What follows is a table of maximum atomic spin moment, density, volume per atom and degree of spin polarisation near the Fermi level for 6 crystals of four elements, computed with PBE in VASP 6.6.1.

```
crystal	max. spin moment of an atom (μB)	density (g/cm³)	volume per atom (Å³)	degree of spin polarisation (%)
La2CuRuSb4 (P-4m2)	0.2	7.57	25.488	1.37
FeRe2SnC (P4/mmm)	1.4	13.71	13.545	36.09
MnFeCo3Pt3 (P4mm)	3.5	13.70	13.222	41.99
LiFeNiPt (Pmmm)	3.0	10.45	12.574	61.67
CaCrB2O6 (R-3)	2.1	3.34	10.412	100.00
CrNiC2O6 (R-3)	3.3	4.00	9.587	100.00
```

The volume per atom ranges from 9.587 Å³ for CrNiC2O6 up to 25.488 Å³ for La2CuRuSb4. As a rough guide, the crystals whose volume per atom is larger are mostly the ones whose degree of spin polarisation near the Fermi level is lower.